Table of crystals that contain iridium: mean nearest-neighbour distance, elastic constant C11 and elastic constant C13

This table covers 9 crystals that contain iridium. For each, the mean nearest-neighbour distance, elastic constant C11 and elastic constant C13 were computed with HSE06. The unnamed code was used.

```
crystal	mean nearest-neighbour distance (Å)	C11 (GPa)	C13 (GPa)
Ir3Ge (I4/mcm)	2.51	501.33	226.66
GaIrO4 (I4_1md)	1.91	485.52	180.53
AlIrO4 (I4_1md)	1.87	532.51	174.49
InIrO4 (I4_1md)	1.94	411.71	166.36
Ti2Co3Ir3 (R-3m)	2.61	538.40	138.17
IrPb (NiAs type)	2.76	189.16	116.66
Cu2Ir (CdI2 type)	2.58	402.73	113.11
NbAl5Ir2 (I4/mmm)	2.59	327.73	97.82
SrIrAs (P6_3/mmc)	2.71	203.02	38.22
```

At the top of the range in mean nearest-neighbour distance stands IrPb, with 2.76 Å. At the bottom stands AlIrO4, with 1.87 Å. A tendency is seen between elastic constant C13 and mean nearest-neighbour distance. Where the elastic constant C13 is higher, the mean nearest-neighbour distance is mostly smaller. Ir3Ge is an exception. Its elastic constant C13 is higher than that of AlIrO4 (226.66 GPa against 174.49 GPa). Yet its mean nearest-neighbour distance, 2.51 Å, is larger than that of AlIrO4, 1.87 Å.